# Computed maximum atomic spin moment and gap between filled and empty levels for a set of point defects in crystals that contain oxygen

The table lists the maximum atomic spin moment and gap between filled and empty levels of 14 point defects in crystals that contain oxygen, calculated with DSH in VASP 6.6.1. Prior to these calculations, the structures were relaxed with r2SCAN.

\begin{tabular}{lrrrr}
\hline
crystal & crystal structure & defect & max. spin moment of an atom (μB) & gap between filled and empty levels (eV) \\
\hline
BiFeO3 & R3c & Te-doped, cell of 30 atoms & 4.3 & 1.45 \\
NbPO5 & P4/nmm & Sn-doped, cell of 28 atoms & 0.8 & 3.55 \\
LiO & P6\_3/mmc & Be-doped, cell of 32 atoms & 0.5 & 5.42 \\
YGaO3 & P6\_3cm & Cd-doped, cell of 30 atoms & 0.3 & 2.21 \\
K2TaNbO6 & Cm & K vacancy (site 1 of 2), cell of 29 atoms & 0.1 & 0.00 \\
AlAgSiO4 & I-4 & Sn-doped, cell of 35 atoms & 0.3 & 1.84 \\
LaVO4 & I4\_1/amd & Ti-doped, cell of 36 atoms & 0.2 & 0.00 \\
ZrSiO4 & I4\_1/a & Ga-doped, cell of 60 atoms & 0.1 & 0.00 \\
SiO2 & P4\_12\_12 & 25\% Fe & 4.2 & 2.81 \\
TaInO4 & P2/c & Zn-doped, cell of 24 atoms & 0.2 & 0.00 \\
SrO & rock salt & As-doped, cell of 32 atoms & 0.4 & 0.00 \\
BaZrO3 & cubic perovskite & P-doped, cell of 40 atoms & 0.3 & 2.19 \\
ZnO & wurtzite & Rh-doped, cell of 36 atoms & 2.3 & 2.50 \\
LiNbO3 & R-3 & Hg-doped, cell of 40 atoms & 0.4 & 1.54 \\
\hline
\end{tabular}

Crystals with a larger gap between filled and empty levels generally had a larger maximum atomic spin moment, although the trend was not strict. For Be-doped LiO and Te-doped BiFeO3, the relation was reversed: Be-doped LiO had the larger gap between filled and empty levels (5.42 eV, compared with 1.45 eV), yet its maximum atomic spin moment (0.5 μB) was smaller than that of Te-doped BiFeO3 (4.3 μB). An additional deviation was observed between Cd-doped YGaO3 and As-doped SrO. Compared with As-doped SrO, Cd-doped YGaO3 showed a larger gap between filled and empty levels (2.21 eV against 0.00 eV), while its maximum atomic spin moment was smaller (0.3 μB against 0.4 μB).